We calculated the band gap and volume per atom for 7 crystals that contain oxygen with PBEsol in GPAW, and the results are listed below. You do not need a calculation for the mean atomic mass: it comes straight from the formula.

| crystal | mean atomic mass (u) | band gap (eV) | volume per atom (Å³) |
|---|---|---|---|
| MgSn3O4 (P2_1/m) | 56 | 0.4 | 15.3 |
| Ba2NbSbO6 (P4/mmm) | 59 | 0.0 | 14.8 |
| PbZrO3 (Cmcm) | 69 | 2.0 | 13.9 |
| W2MoO9 (P4/mmm) | 51 | 0.0 | 13.7 |
| Ta2ZnO6 (C2) | 58 | 3.8 | 12.4 |
| Y4HfSi3O14 (R-3m) | 38 | 3.9 | 10.8 |
| Mg4TiSnO8 (P2/m) | 28 | 2.8 | 10.7 |

The largest volume per atom belongs to MgSn3O4 (15.3 Å³), and the smallest to Mg4TiSnO8 (10.7 Å³). Crystals with a larger band gap mostly have a smaller volume per atom. The trend is not followed by MgSn3O4 and W2MoO9. The band gap of MgSn3O4 is larger (0.4 eV, against 0.0 eV for W2MoO9), while the volume per atom of MgSn3O4, at 15.3 Å³, is larger than the 13.7 Å³ of W2MoO9.

Keep in mind that calculations like these don't tell us whether all of these crystals can actually be made. Some of them exist only on paper.